## Calculated Poisson's ratio and estimated Vickers hardness of crystals of space group Imm2 that contain phosphorus

The table below lists 15 crystals of space group Imm2 that contain phosphorus with their Poisson's ratio and estimated Vickers hardness, all calculated with PBE in VASP 6.6.1.

\begin{tabular}{lrr}
\hline
crystal & Poisson's ratio & estimated Vickers hardness (GPa) \\
\hline
B3SbP2 & 0.1447 & 19 \\
Al2B3PN4 & 0.1976 & 26 \\
AlB2P3 & 0.1991 & 14 \\
Ga3SbP2 & 0.2282 & 6 \\
AlGa4P5 & 0.2344 & 8 \\
Al2BAs2P & 0.2374 & 8 \\
AlGa2As2P & 0.2383 & 7 \\
Ga2InAs2P & 0.2456 & 6 \\
Al4GaAs2P3 & 0.2524 & 7 \\
Al5As4P & 0.2545 & 6 \\
Al3PN2 & 0.2547 & 12 \\
Al5SbAs3P & 0.2563 & 6 \\
Al3AsP2 & 0.2582 & 7 \\
Al3SbAsP & 0.2584 & 6 \\
In5AsP4 & 0.2812 & 5 \\
\hline
\end{tabular}

Crystals with a higher estimated Vickers hardness tend to have a lower Poisson's ratio, though not in every case. The trend does not hold for Al3PN2 and Ga3SbP2. The estimated Vickers hardness is 12 GPa for Al3PN2 and 6 GPa for Ga3SbP2, while the Poisson's ratio is 0.2547 for Al3PN2, which is higher than the 0.2282 of Ga3SbP2. The Poisson's ratio is highest for In5AsP4 (0.2812) and lowest for B3SbP2 (0.1447).